**Calculated degree of spin polarisation near the Fermi level, net spin moment per atom and density of states near the Fermi level of crystals of space group I4/mmm**

For 10 crystals of space group I4/mmm, degree of spin polarisation near the Fermi level, net spin moment per atom and density of states near the Fermi level were calculated with PBEsol using SIESTA 5.4.2. The results are given below. The geometries were taken from a previous relaxation with PBE. Mean atomic masses are derived from the formulas, not from the calculations.

| crystal | degree of spin polarisation (%) | mean atomic mass (u) | net moment per atom (μB) | DOS within 0.2 eV of the Fermi level (states/eV per atom) |
|---|---|---|---|---|
| Ca2CrO4 | 89.5 | 28.0 | 0.3 | 0.3 |
| AlCo2Cu2 | 66.9 | 54.4 | 0.3 | 1.1 |
| Mn3Fe2 | 48.2 | 55.3 | 1.4 | 1.2 |
| Fe2Ni | 45.1 | 56.8 | 1.9 | 0.8 |
| FeNi3 | 68.4 | 58.0 | 1.2 | 1.0 |
| LaMn2Si2 | 16.0 | 61.0 | 0.7 | 0.6 |
| Fe2Ni3Pt2 | 68.5 | 96.8 | 1.2 | 1.3 |
| BaMnSb2 | 21.7 | 108.9 | 1.1 | 0.7 |
| Fe2Pd3Pt2 | 24.1 | 117.3 | 1.0 | 1.3 |
| BaMnPb2 | 1.5 | 151.7 | 1.0 | 0.8 |

The data show a tendency for mean atomic mass to decrease as degree of spin polarisation near the Fermi level increases: entries with a higher degree of spin polarisation near the Fermi level mostly have a lower mean atomic mass. The tendency does not hold for Fe2Ni3Pt2 compared with Mn3Fe2. With degree of spin polarisation near the Fermi level values of 68.5 % and 48.2 %, their mean atomic masses are 96.8 u and 55.3 u, so the mean atomic mass of Fe2Ni3Pt2 is higher. Likewise, Fe2Pd3Pt2 has a higher degree of spin polarisation near the Fermi level than LaMn2Si2 (24.1 % against 16.0 %) and yet a mean atomic mass that is higher (117.3 u against 61.0 u). Ca2CrO4 has the highest degree of spin polarisation near the Fermi level, at 89.5 %. BaMnPb2 has the lowest, at 1.5 %. Of the crystals listed, 4 contain manganese. Their mean degree of spin polarisation near the Fermi level is 21.9 %, against 60.4 % for the others.